Below are calculated mean nearest-neighbour distance, density and minimum direct gap for 10 crystals that contain bromine. The method throughout is PBE+D4, and the code is CP2K.

```
crystal      structure  mean nearest-neighbour distance (Å)  density (g/cm³)  minimum direct gap (eV)
LiCuBr2          P-4m2                                 2.49            4.313                      1.6
CuAgBr2          P-4m2                                 2.66            5.824                      0.6
CuAuBr2          P-4m2                                 2.71            7.508                      0.3
Sr2BrN            R-3m                                 2.79            4.563                      2.0
CaCdBr4           P2/m                                 2.83            4.285                      3.0
KHgBr3            R-3c                                 2.91            4.866                      0.3
Rb2CuSbBr6       P-3m1                                 2.96            4.300                      1.2
K2BrCl          P4/mmm                                 3.24            2.371                      4.7
RbBr         rock salt                                 3.47            3.277                      4.2
Cs2Rb2BrCl3       P4mm                                 3.54            3.669                      4.7
```

Where the density is higher, the minimum direct gap is usually smaller. An exception to watch for is Sr2BrN. Its density of 4.563 g/cm³ is above the 4.300 g/cm³ of Rb2CuSbBr6, and still its minimum direct gap (2.0 eV) is larger than that of Rb2CuSbBr6 (1.2 eV).